Table of formation energy and bulk modulus for crystals of two elements

For 6 crystals of two elements, we calculated the formation energy and bulk modulus with SCAN, using VASP, and collect the results in the following table.

| crystal | formation energy (eV/atom) | bulk modulus (GPa) |
|---|---|---|
| TaN (rock salt) | −0.90 | 362 |
| HfN (rock salt) | −1.96 | 292 |
| AlPd (CsCl type) | −1.05 | 178 |
| MgPd (CsCl type) | −0.79 | 114 |
| AlAs (wurtzite) | −0.59 | 77 |
| InAs (wurtzite) | −0.32 | 60 |

Of all entries, InAs shows the highest formation energy, at −0.32 eV/atom, while HfN shows the lowest formation energy, at −1.96 eV/atom. In most cases, a higher bulk modulus goes together with a lower formation energy. The trend does not hold for TaN and HfN. Although TaN has the higher bulk modulus of the two (362 GPa against 292 GPa), its formation energy is higher than that of HfN (−0.90 eV/atom against −1.96 eV/atom).